# A computational survey of maximum gap near the Fermi level and outward shift of the neighbours in point defects in crystals that contain antimony

We report the maximum gap near the Fermi level and outward shift of the neighbours of 7 point defects in crystals that contain antimony, calculated at the rev-vdW-DF2 level with VASP.

| crystal | crystal structure | defect | max. gap near the Fermi level (eV) | mean outward shift of neighbours (Å) |
|---|---|---|---|---|
| Ge2Sb2Te5 | P-3m1 | Sb-on-Te antisite (next to 3 Sb), cell of 36 atoms | 0.24 | -0.16 |
| Bi3SbTe4S2 | R3m | Te vacancy (next to 6 Bi), cell of 29 atoms | 0.25 | -0.11 |
| GeSb2S4 | R3m | S vacancy (site 2 of 4), cell of 27 atoms | 0.34 | -0.09 |
| ScGe2SbTe5 | P3m1 | Sb-on-Ge antisite (site 2 of 2), cell of 36 atoms | 0.37 | 0.08 |
| GeSb2Se4 | – | Sb vacancy (site 1 of 2), sheet, cell of 27 atoms | 0.42 | -0.07 |
| Sb4Se3S3 | P2_1/m | Sb vacancy (next to 5 S and 1 Se), cell of 39 atoms | 0.72 | 0.08 |
| SbSI | Pnma | Sb-on-S antisite, cell of 24 atoms | 0.74 | 0.08 |

On the whole, the data show a positive tendency, with a larger maximum gap near the Fermi level mostly found alongside a larger outward shift of the neighbours. Comparing the Sb-on-Ge antisite in ScGe2SbTe5 with the Sb vacancy in GeSb2Se4 illustrates a departure from the trend. With an outward shift of the neighbours of 0.08 Å against -0.07 Å, the Sb-on-Ge antisite in ScGe2SbTe5 might be expected to follow the pattern, yet its maximum gap near the Fermi level of 0.37 eV is smaller than the 0.42 eV found for the Sb vacancy in GeSb2Se4.